The table lists the defect formation energy, outward shift of the neighbours and maximum shift of a host atom of 15 point defects in crystals that contain titanium. All values were calculated with r2SCAN in VASP 6.6.1.

```
crystal     crystal structure                                               defect  defect formation energy (eV)  mean outward shift of neighbours (Å)  max. shift of a host atom (Å)
Ti2SiGe                  Pmmm                  Ge-on-Si antisite, cell of 32 atoms                          0.00                                  0.03                           0.08
TiO2                   rutile                          O vacancy, cell of 23 atoms                          0.36                                  0.31                           0.37
TiAlRu2               Heusler                  Ti-on-Ru antisite, cell of 32 atoms                          0.64                                  0.09                           0.10
TiNbC2                   R-3m                  Nb-on-Ti antisite, cell of 28 atoms                          0.73                                  0.02                           0.02
HfTi2NbSi8                 Pm           Si vacancy (site 7 of 8), cell of 23 atoms                          1.04                                 -0.01                           0.11
Ti2Ga2PtRh              P-6m2                  Ga-on-Ti antisite, cell of 36 atoms                          1.54                                  0.01                           0.11
TiSn3SeS7                  Cm    Se-on-Sn antisite (next to 6 S), cell of 24 atoms                          2.37                                 -0.04                           0.09
Ti4NbN5                  C2/m           Ti vacancy (site 1 of 2), cell of 29 atoms                          2.68                                  0.07                           0.15
Zr2HfTiN4                 R3m                         Ti vacancy, cell of 31 atoms                          2.79                                  0.11                           0.12
TiTaWN3                  P3m1                         Ti vacancy, cell of 23 atoms                          3.00                                  0.07                           0.11
HfTi3C2N2                Pmmm  N vacancy (next to 2 Hf and 4 Ti), cell of 31 atoms                          3.22                                  0.08                           0.10
TiNbO4                   Pmma                         Ti vacancy, cell of 23 atoms                          3.54                                  0.20                           0.48
Hf2TiCN2                 P3m1           N vacancy (next to 6 Hf), cell of 23 atoms                          3.93                                  0.02                           0.03
Ti2CN                    R-3m           Ti vacancy (next to 6 C), cell of 31 atoms                          7.68                                  0.06                           0.07
TiZn2O4                P4_322                         Ti vacancy, cell of 27 atoms                         14.53                                  0.26                           0.41
```

The outward shift of the neighbours was largest for the O vacancy in TiO2 and smallest for the Se-on-Sn antisite in TiSn3SeS7, with values of 0.31 Å and -0.04 Å. In most pairs of crystals, the one with the larger maximum shift of a host atom also had the larger outward shift of the neighbours. The Si vacancy in HfTi2NbSi8 and the Ti vacancy in Ti2CN did not fit this. The maximum shift of a host atom of the Si vacancy in HfTi2NbSi8 was larger (0.11 Å against 0.07 Å), but its outward shift of the neighbours, -0.01 Å, was smaller than the 0.06 Å of the Ti vacancy in Ti2CN. The mean outward shift of the neighbours was 0.26 Å for the 3 crystals that contain oxygen and 0.04 Å for the rest.

All defects were treated as neutral. Their energies refer to atoms exchanged with the pure elements.